Computed lattice parameter a and density, crystals of the CsCl type that contain oxygen

Calculated values of lattice parameter a and density follow for 8 crystals of the CsCl type that contain oxygen. Method: PBEsol. Program: VASP. Mean atomic mass is taken from the formula rather than calculated.

```
crystal  a (Å)  density (g/cm³)  mean atomic mass (u)
LaO      3.107             8.58                    77
SrO      3.088             5.84                    52
SnO      3.081             7.64                    67
CaO      2.893             3.85                    28
ClO      2.864             3.63                    26
SiO      2.772             3.44                    22
MgO      2.629             3.69                    20
CuO      2.591             7.60                    40
```

As a rule, though with exceptions, a crystal with a higher mean atomic mass here also has a larger lattice parameter a. Not every pair follows the tendency. CuO has a higher mean atomic mass than ClO (40 u and 26 u), but its lattice parameter a is smaller (2.591 Å and 2.864 Å).

The lattice parameter a ranges from 2.591 Å for CuO to 3.107 Å for LaO. Along MgO 2.629 Å, CaO 2.893 Å, SrO 3.088 Å only one element changes, moving down its group. Each step raises the lattice parameter a.